This entry collects 11 crystals that contain palladium. For each one I list the net spin moment per atom and density of states near the Fermi level, calculated in SIESTA at the LDA level. All geometries come from an earlier relaxation with PBE.

```
crystal      structure  net moment per atom (μB)  DOS within 0.2 eV of the Fermi level (states/eV per atom)
Fe2CoPd         P4/mmm                     1.906                                                       0.77
Mn2Fe3Ni4Pd       P4mm                     1.805                                                       0.90
Fe2PdPt           P4mm                     1.553                                                       0.78
Fe2PdIr         P4/mmm                     1.459                                                       1.16
Fe2Co2Pd3         I4mm                     1.450                                                       0.93
MnCoPdPt          Pmmm                     1.442                                                       1.32
Co5Pd            P-6m2                     1.406                                                       0.95
FeCoPd2           Cmmm                     1.387                                                       1.04
MnNi2Pd           P4mm                     1.325                                                       1.25
MnPdPt2           P4mm                     1.014                                                       1.21
Co2PdPtGe2       P-6m2                     0.340                                                       1.04
```

- The density of states near the Fermi level of MnCoPdPt, 1.32 states/eV per atom, is the highest density of states near the Fermi level here, while that of Fe2CoPd, 0.77 states/eV per atom, is the lowest density of states near the Fermi level.
- On the whole the density of states near the Fermi level falls as the net spin moment per atom rises, with some exceptions.
- One exception is MnCoPdPt: its net spin moment per atom is larger than that of Co2PdPtGe2 (1.442 μB against 0.340 μB), yet its density of states near the Fermi level is higher (1.32 states/eV per atom against 1.04 states/eV per atom).
- Taking only the 6 crystals that contain iron, I get a mean density of states near the Fermi level of 0.93 states/eV per atom. The others give 1.15 states/eV per atom.
- The net spin moment per atom hardly separates Fe2Co2Pd3 from MnCoPdPt (1.450 μB against 1.442 μB), while the density of states near the Fermi level does: 0.93 states/eV per atom against 1.32 states/eV per atom.

Some of these crystals exist only on paper, and nothing in these calculations tells me whether they can be made.